# Computed estimated Vickers hardness, volume per atom and transverse speed of sound of crystals of space group R-3m

The estimated Vickers hardness, volume per atom and transverse speed of sound in the following table are calculated values. They were obtained with GFN1-xTB in tblite 0.8.0 for 8 crystals of space group R-3m.

```
crystal  estimated Vickers hardness (GPa)  volume per atom (Å³)  transverse speed of sound (km/s)
SiSn4                                 1.1                31.409                             1.148
InP                                   3.1                27.667                             2.153
GaAs                                  3.9                25.447                             2.327
SiGe                                  5.9                23.032                             3.291
AlP                                   3.9                22.786                             3.509
BP                                   18.9                12.106                             6.610
Si5SnN8                              26.2                 9.275                             6.047
SiC4                                 36.8                 7.681                             8.606
```

Of all crystals in the table, SiC4 has the highest transverse speed of sound (8.606 km/s), and SiSn4 has the lowest transverse speed of sound (1.148 km/s). As a tendency, a crystal with a higher transverse speed of sound has a smaller volume per atom. Not every pair fits. Take BP (transverse speed of sound 6.610 km/s, volume per atom 12.106 Å³) and Si5SnN8 (transverse speed of sound 6.047 km/s, volume per atom 9.275 Å³): BP has the higher transverse speed of sound, yet its volume per atom is larger.